Below you'll find the band gaps of 9 crystals that contain tungsten. Everything was calculated in VASP at the HSEsol level. The atomic positions and cells were relaxed with rev-vdW-DF2 first. The mean atomic mass follows directly from the chemical formula, so no calculation was needed for it.

```
crystal	mean atomic mass (u)	band gap (eV)
WSeS (P6_3mc)	98.3	1.405
W3MoTe4Se4 (P3m1)	122.8	0.559
HfWTe4 (P2/m)	145.5	0.000
WMo3O12 (Pm)	41.5	2.500
W2Te2SeS (P3m1)	122.3	0.641
W3MoTe3S5 (Pm)	99.2	1.244
WMoSe4 (P-6m2)	99.3	1.391
WMo3Te5Se3 (P3m1)	112.2	0.520
WMoS4 (P-6m2)	68.0	1.454
```

The largest band gap in the table belongs to WMo3O12, at 2.500 eV, and the smallest to HfWTe4, at 0.000 eV. Mean atomic mass and band gap mostly pull in opposite directions in this table. One exception is W3MoTe4Se4 against WMo3Te5Se3: W3MoTe4Se4 has the higher mean atomic mass (122.8 u versus 112.2 u), but its band gap is larger, 0.559 eV versus 0.520 eV. If you split off the 5 crystals that contain tellurium, their average band gap is 0.593 eV, compared with 1.688 eV for the others.